The table below lists the distance to the site's neighbours and gap between filled and empty levels of 13 point defects in crystals that contain oxygen, calculated with r2SCAN in VASP.

\begin{tabular}{lrrrr}
\hline
crystal & crystal structure & defect & mean distance to neighbours (Å) & gap between filled and empty levels (eV) \\
\hline
MgZnSn4O10 & Amm2 & 5\% N & 2.2244 & 1.502 \\
B6O & R-3m & 25\% N & 1.4734 & 0.208 \\
Zr3HfO8 & Pmm2 & 12.5\% N & 2.1400 & 1.627 \\
Sr3V2O8 & R-3m & Mo-doped, cell of 26 atoms & 1.8164 & 0.000 \\
Ba2TaGaO6 & Fm-3m & La-doped, cell of 40 atoms & 2.7718 & 0.000 \\
LaCrO3 & R-3c & Sr-doped, cell of 40 atoms & 2.6998 & 0.000 \\
Sr3P2O8 & R-3m & 3.12\% F & 2.2218 & 2.195 \\
Al2SiO5 & Pnma & F-doped, cell of 32 atoms & 1.7592 & 0.000 \\
TaVO5 & Pnma & W-doped, cell of 28 atoms & 1.7762 & 0.000 \\
ZnSnO3 & R3c & Cd-doped, cell of 40 atoms & 2.1581 & 1.868 \\
LuYTa2O8 & P2 & Hf-doped, cell of 24 atoms & 2.0959 & 0.026 \\
YAsO4 & I4\_1/a & Hf-doped, cell of 24 atoms & 2.2290 & 1.038 \\
HfVO4 & Pmn2\_1 & Sb-doped, cell of 24 atoms & 1.9958 & 0.064 \\
\hline
\end{tabular}

Sr3P2O8 with 3.12% F and Hf-doped YAsO4 have nearly the same distance to the site's neighbours (2.2218 Å and 2.2290 Å) but clearly different gaps between filled and empty levels (2.195 eV and 1.038 eV). The gap between filled and empty levels does not follow the distance to the site's neighbours in any clear way here.